Calculated volume per atom and electron mean free path at 300 K of crystals that contain germanium

We calculated the volume per atom and electron mean free path at 300 K of 11 crystals that contain germanium. The calculations used r2SCAN and were run in the unnamed plane-wave code.

```
crystal	structure	volume per atom (Å³)	electron mean free path at 300 K (nm)
VGe	P2_13	14.191	5.14
NbNiGe	P6_3mc	14.455	5.21
ZrNiGe2	P4/nmm	16.163	5.69
NbGe	P2_13	16.937	6.13
WMoGeC	P3m1	12.946	6.87
TaSiGe	F222	15.394	7.29
Ti2GeC	P6_3/mmc	13.295	7.43
Ni3Ge	P6_3/mmc	11.031	9.92
WMoSiGe	P3m1	15.300	11.79
TiVSi2Ge2	F222	14.133	13.68
W2SiGe	P-6m2	15.331	14.37
```

No clear link between the volume per atom and the electron mean free path at 300 K appears in these results. The volume per atom of VGe is 14.191 Å³, close to the 14.133 Å³ of TiVSi2Ge2. The electron mean free path at 300 K, however, is 5.14 nm for VGe and 13.68 nm for TiVSi2Ge2. Of the crystals in the table, 4 contain silicon. They average 11.78 nm in electron mean free path at 300 K. The remaining crystals average 6.63 nm. The electron mean free path at 300 K ranges from 5.14 nm for VGe to 14.37 nm for W2SiGe.